For 18 crystals that contain bromine, the table reports the band gap and mean nearest-neighbour distance. All entries come from PBE+D3(BJ) calculations that we run in VASP 6.6.1.

```
crystal    structure  band gap (eV)  mean nearest-neighbour distance (Å)
RbBr       CsCl type            4.1                                3.558
KBr        CsCl type            4.1                                3.421
Sn2I3Br3          Pm            0.0                                2.886
LiAuIBr         P3m1            0.7                                2.676
VTlP2Br2       P-6m2            0.0                                2.666
MgHgBr4        P-4m2            2.0                                2.590
Bi2BrClO2     P2_1/m            2.3                                2.588
PtAsBr          P3m1            0.0                                2.556
NaAlBr4         Cmmm            2.2                                2.546
AlCuBr4         C2/m            1.2                                2.522
SrZrBr2O2       P4mm            2.1                                2.495
Ir2Br5Cl        Amm2            1.2                                2.459
MgCuPBr          R3m            0.0                                2.440
ZrBrN           R-3m            1.4                                2.390
TiBr3Cl           P2            1.7                                2.387
Zn2PBr           R3m            0.0                                2.361
Ti2Br3Cl5         P1            2.0                                2.307
HfTiBr2N2       Pmm2            1.0                                2.253
```

The largest mean nearest-neighbour distance belongs to RbBr (3.558 Å) and the smallest mean nearest-neighbour distance to HfTiBr2N2 (2.253 Å). No systematic connection between band gap and mean nearest-neighbour distance appears in these data.

As is common for PBE+D3(BJ), the calculated band gaps tend to be smaller than the measured values.